# Maximum zone-centre phonon frequency without LO shift, static permittivity and Young's modulus of crystals of space group P-6m2

For 6 crystals of space group P-6m2, the maximum zone-centre phonon frequency without LO shift, static permittivity and Young's modulus were calculated with PBEsol using VASP 6.6.1. The values are given below.

| crystal | max. phonon at Γ, no LO shift (cm⁻¹) | static relative permittivity | Young's modulus (GPa) |
|---|---|---|---|
| Y2ScAlO6 | 824.96 | 18.6 | 200.2 |
| Sc5AlN6 | 768.69 | 26.4 | 191.9 |
| Sc2AlGaO6 | 742.39 | 21.7 | 245.6 |
| Sc2CuAgO4 | 719.86 | 13.4 | 116.8 |
| SrCaO2 | 495.59 | 14.4 | 132.8 |
| Ba3Te2Se | 139.76 | 13.1 | 44.0 |

Where a crystal has a higher maximum zone-centre phonon frequency without LO shift than another, its static permittivity is in most cases higher as well. Exceptions exist, such as Y2ScAlO6 compared with Sc5AlN6. The maximum zone-centre phonon frequency without LO shift of Y2ScAlO6 (824.96 cm⁻¹) is higher than that of Sc5AlN6 (768.69 cm⁻¹), but its static permittivity (18.6) is lower than 26.4. The highest maximum zone-centre phonon frequency without LO shift in the table is found for Y2ScAlO6 (824.96 cm⁻¹), and the lowest maximum zone-centre phonon frequency without LO shift for Ba3Te2Se (139.76 cm⁻¹).